The degree of spin polarisation near the Fermi level, density of states near the Fermi level, maximum atomic spin moment and mean nearest-neighbour distance of crystals that contain erbium

Using VASP with PBEsol, the degree of spin polarisation near the Fermi level, density of states near the Fermi level, maximum atomic spin moment and mean nearest-neighbour distance were calculated for 11 crystals that contain erbium, and the results are gathered in the table.

```
crystal	structure	degree of spin polarisation (%)	DOS within 0.2 eV of the Fermi level (states/eV per atom)	max. spin moment of an atom (μB)	mean nearest-neighbour distance (Å)
ErCo3B2	P6/mmm	64.81	1.530	2.630	2.1852
ErAg4Re	F-43m	70.95	1.433	2.543	2.8163
LiErAg2	P4/mmm	80.99	2.021	2.443	2.9818
ErYAg6	R-3m	59.26	1.108	2.485	2.9375
ErSb	rock salt	89.05	3.950	2.567	3.0651
ErScC4	Pmmm	77.87	0.950	2.383	1.8690
ErTlSe2	R-3m	75.19	0.948	2.660	2.9340
ErHgSn	half-Heusler	89.46	2.929	2.334	2.9643
ErYCdAg	F-43m	64.75	1.776	2.442	3.1493
ErHfC4	Pmmm	78.45	0.867	2.351	1.8835
ErGa3	Cu3Au type	84.68	2.322	2.485	2.9462
```

- The mean nearest-neighbour distance spans from 1.8690 Å for ErScC4 up to 3.1493 Å for ErYCdAg.
- The density of states near the Fermi level and the mean nearest-neighbour distance tend to rise together, with a higher density of states near the Fermi level generally accompanied by a larger mean nearest-neighbour distance.
- Still, there are departures from the trend, such as ErHgSn and ErYCdAg. Here ErHgSn has the higher density of states near the Fermi level, at 2.929 states/eV per atom against 1.776 states/eV per atom, while its mean nearest-neighbour distance is smaller, at 2.9643 Å against 3.1493 Å.
- The density of states near the Fermi level of ErScC4, 0.950 states/eV per atom, is close to that of ErTlSe2, 0.948 states/eV per atom. Their mean nearest-neighbour distance values, however, are clearly apart (1.8690 Å for ErScC4 and 2.9340 Å for ErTlSe2).